Defect formation energy and gap between filled and empty levels across point defects in crystals that contain germanium

The table lists the defect formation energy and gap between filled and empty levels of 10 point defects in crystals that contain germanium. All values were calculated with PBEsol in VASP 6.6.1.

| crystal | crystal structure | defect | defect formation energy (eV) | gap between filled and empty levels (eV) |
|---|---|---|---|---|
| Si2GeN4 | Pm | Ge-on-Si antisite (site 3 of 4), cell of 28 atoms | 2.33 | 3.58 |
| Si5GeN8 | Pm | Si interstitial, cell of 29 atoms | 5.69 | 0.92 |
| GeO2 | P3_121 | Ge vacancy, cell of 26 atoms | 12.02 | 0.35 |
| SiGe3 | R3m | Ge-on-Si antisite, cell of 28 atoms | -0.01 | 0.29 |
| Hf3Ge3N8 | R3 | N vacancy (next to 1 Ge and 2 Hf), cell of 27 atoms | 2.79 | 0.10 |
| SiGe | Cm | Si vacancy (site 5 of 5), cell of 29 atoms | 2.79 | 0.00 |
| Ge | P6_3/mmc | Ge vacancy, +1.5% biaxial strain in the (0001) plane, cell of 35 atoms | 2.39 | 0.00 |
| Si5Ge7 | Cm | Si vacancy (site 4 of 5), cell of 35 atoms | 2.61 | 0.00 |
| Si2Ge | I-4m2 | Si vacancy (next to 4 Ge), cell of 29 atoms | 2.87 | 0.00 |
| GeNi2O4 | spinel | H interstitial, cell of 29 atoms | 0.99 | 0.00 |

Crystals that contain nitrogen (3 of them) average 1.53 eV in gap between filled and empty levels, against 0.09 eV for the remainder. Knowing the gap between filled and empty levels of a crystal in this table says little about its defect formation energy.